## Films that contain palladium: surface energy, work function and mean nearest-neighbour distance

The following table reports calculated surface energy, work function and mean nearest-neighbour distance for 8 films that contain palladium. The calculations were made with r2SCAN, and GPAW was used throughout.

| crystal | crystal structure | film | surface energy (J/m²) | work function (eV) | mean nearest-neighbour distance (Å) |
|---|---|---|---|---|---|
| In2Pd(010) | I4/mmm | 3.7 Å | 0.708 | 3.81 | 2.74 |
| CaPd2Ge2(100) | I4/mmm | 6.4 Å | 1.083 | 3.94 | 2.58 |
| CaPd2As2(100) | I4/mmm | 8.6 Å | 0.873 | 4.14 | 2.58 |
| Al2Pd(311) | antifluorite | 3.6 Å | 1.614 | 4.23 | 2.43 |
| PdRuGe2(010) | Pmn2_1 | 17.4 Å | 2.115 | 4.80 | 2.48 |
| PdGe(010) | Pnma | 3.6 Å | 1.000 | 4.92 | 2.51 |
| Pd4Se(001) | P-42_1c | 5.6 Å | 1.067 | 5.01 | 2.41 |
| PdPtAs4(001) | P2_1/c | 9.0 Å | 1.048 | 5.13 | 2.44 |

The mean nearest-neighbour distance ranges from 2.41 Å for Pd4Se(001) to 2.74 Å for In2Pd(010). Taken as a whole, the table shows a smaller work function for crystals whose mean nearest-neighbour distance is larger. The tendency does not hold for PdGe(010) and Al2Pd(311). With a mean nearest-neighbour distance of 2.51 Å, PdGe(010) lies above Al2Pd(311) at 2.43 Å, yet the work function of PdGe(010) is larger, with 4.92 eV against 4.23 eV. A similar mean nearest-neighbour distance, 2.43 Å for Al2Pd(311) and 2.44 Å for PdPtAs4(001), is accompanied here by a distinct difference in work function, 4.23 eV as compared with 5.13 eV.